# Results for crystals that contain hafnium: density of states near the Fermi level and density

For 9 crystals that contain hafnium, density of states near the Fermi level and density were calculated with PBE using VASP. The results are given below. Mean atomic mass is listed for reference. It is determined by the formula and not by the calculations.

```
crystal             DOS within 0.2 eV of the Fermi level (states/eV per atom)  mean atomic mass (u)  density (g/cm³)
Hf2Ta (P-3m1)                                                           1.341                 179.3             14.2
ZrHfCoP (Pm)                                                            0.783                  89.9              9.1
HfTi3Si2Ge2 (Pmmm)                                                      0.580                  65.4              6.7
Hf3MoN4 (P-6m2)                                                         0.531                  85.9             12.7
HfTaO4 (Cmmm)                                                           0.438                  70.6              9.5
Zr2HfTiN4 (P4mm)                                                        0.379                  58.1              8.4
HfNiSi2 (Pmn2_1)                                                        0.281                  73.3              8.6
HfNbVSi6 (P2)                                                           0.277                  54.5              6.2
Hf2TiC2N (I4mm)                                                         0.233                  73.8             10.6
```

The data show a tendency for a higher mean atomic mass to go with a higher density. ZrHfCoP and Hf2TiC2N deviate from this tendency. ZrHfCoP has the higher mean atomic mass of the two (89.9 u against 73.8 u), yet its density is lower than that of Hf2TiC2N (9.1 g/cm³ against 10.6 g/cm³). Although the atoms of ZrHfCoP are heavier on average than those of Hf2TiC2N, ZrHfCoP has the lower density. Its atoms take up more room, 16.432 Å³ compared with 11.576 Å³, and this outweighs the higher mass. The highest density in the table belongs to Hf2Ta (14.2 g/cm³), the lowest to HfNbVSi6 (6.2 g/cm³).